Crystals of space group Ima2 that contain selenium and their band gap, mean nearest-neighbour distance and density

The table lists the band gap, mean nearest-neighbour distance and density of 11 crystals of space group Ima2 that contain selenium. All values were calculated with PBEsol in VASP.

| crystal | band gap (eV) | mean nearest-neighbour distance (Å) | density (g/cm³) |
|---|---|---|---|
| Zn2SeS | 1.488 | 2.35 | 4.83 |
| ZnBeTeSe | 1.475 | 2.36 | 5.25 |
| MgZn2HgSe2S2 | 0.944 | 2.41 | 5.18 |
| NbAg3Se4 | 0.000 | 2.49 | 6.01 |
| CdHgSeS | 0.000 | 2.57 | 6.56 |
| Sn2SeS3 | 0.674 | 2.59 | 4.77 |
| Al2TeSe | 0.000 | 2.65 | 4.46 |
| Ga2TeSe | 0.000 | 2.68 | 5.91 |
| Cd2TeSe | 0.267 | 2.68 | 5.75 |
| GaInTeSe | 0.000 | 2.69 | 6.10 |
| In2TeSe | 0.000 | 2.88 | 6.33 |

In most cases a larger mean nearest-neighbour distance goes with a smaller band gap. This is a tendency, not a law. Not every pair fits. For Cd2TeSe the mean nearest-neighbour distance is 2.68 Å and the band gap is 0.267 eV. For NbAg3Se4 they are 2.49 Å and 0.000 eV. The band gap of Cd2TeSe is larger, although its mean nearest-neighbour distance is larger. One element moves down its group in the series Al2TeSe 2.65 Å, Ga2TeSe 2.68 Å, In2TeSe 2.88 Å. The mean nearest-neighbour distance increases at every step.